# Computed formation energy, minimum optical phonon frequency and maximum zone-centre phonon frequency without LO shift of crystals of four elements

Listed below are 12 crystals of four elements together with their formation energy, minimum optical phonon frequency and maximum zone-centre phonon frequency without LO shift. The values come from SevenNet-l3i5 calculations performed in SevenNet 0.13.0.

```
crystal	structure	formation energy (eV/atom)	min. optical phonon at Γ (cm⁻¹)	max. phonon at Γ, no LO shift (cm⁻¹)
KLiTa2O6	R3m	-2.6402	-38.4	923.2
RbLiTa2O6	R32	-2.5568	-183.6	884.1
Sr2ZrSnO6	P4/mbm	-2.7309	-86.2	780.0
SiSnPb2O8	Immm	-1.3544	59.5	697.7
Cu2HgSiO4	P-3m1	-0.6284	26.7	668.5
AlInCuO4	R3m	-1.7139	83.2	640.8
TiNb2CN2	P-6m2	-0.8604	104.9	610.5
CaZn2SnO4	C2/m	-1.5272	-175.3	449.5
CoNi2AuSi4	Pm	-0.3343	63.2	401.8
Zn5Cd2SeS6	R3m	-0.7261	25.8	316.2
LiSbSeO	R3m	-0.7874	-199.8	303.8
GaNiCuPd	F-43m	-0.3272	145.8	201.3
```

Taken as a whole, the entries with a higher maximum zone-centre phonon frequency without LO shift show a lower formation energy in most cases. One departure concerns Cu2HgSiO4 and CaZn2SnO4. The maximum zone-centre phonon frequency without LO shift is 668.5 cm⁻¹ for Cu2HgSiO4 and 449.5 cm⁻¹ for CaZn2SnO4, while the formation energy is -0.6284 eV/atom and -1.5272 eV/atom respectively, so the formation energy of Cu2HgSiO4 is higher despite the higher maximum zone-centre phonon frequency without LO shift. Splitting the table by whether the crystals contain oxygen gives mean maximum zone-centre phonon frequencies without LO shift of 668.5 cm⁻¹ for those 8 and 382.4 cm⁻¹ for the rest. Of all entries, KLiTa2O6 shows the highest maximum zone-centre phonon frequency without LO shift (923.2 cm⁻¹). At the other end stands GaNiCuPd, with 201.3 cm⁻¹. Negative entries in the phonon frequency table should be read as imaginary frequencies, and they indicate that the structure is not stable in this form.